Below are distance to the site's neighbours, substitution energy and maximum gap near the Fermi level for 7 point defects in crystals that contain cadmium. Every value comes from PBEsol calculations done in VASP.

| crystal | crystal structure | defect | mean distance to neighbours (Å) | substitution energy (eV) | max. gap near the Fermi level (eV) |
|---|---|---|---|---|---|
| MgZnCdO3 | P2_1/m | Au-doped, cell of 24 atoms | 2.37 | 3.125 | 0.264 |
| CdTe | zinc blende | Ga-doped, cell of 32 atoms | 2.78 | 0.999 | 0.464 |
| Cd2SeS | R3m | Br-doped, +0.5% biaxial strain in the (0001) plane, cell of 28 atoms | 2.86 | 0.527 | 0.534 |
| CdSiAs2 | I-42d | Zn-doped, cell of 32 atoms | 2.50 | -0.142 | 0.622 |
| ZnCdSe2 | P6_3mc | P-doped, −1.5% biaxial strain in the (0001) plane, cell of 32 atoms | 2.36 | 1.732 | 0.642 |
| CdSe | wurtzite | Lu-doped, cell of 36 atoms | 2.67 | -1.402 | 0.644 |
| In2CdO4 | spinel | F-doped, cell of 28 atoms | 2.37 | -0.522 | 0.711 |

Sorting by substitution energy roughly reverses the order by maximum gap near the Fermi level, with a higher substitution energy usually meaning a smaller maximum gap near the Fermi level. Compared with Br-doped Cd2SeS, P-doped ZnCdSe2 has a higher substitution energy, 1.732 eV against 0.527 eV, and nevertheless a larger maximum gap near the Fermi level, 0.642 eV against 0.534 eV. Range of maximum gap near the Fermi level: from 0.264 eV for Au-doped MgZnCdO3 up to 0.711 eV for F-doped In2CdO4.

The defects are neutral, and their energies are for atoms exchanged with the pure elements.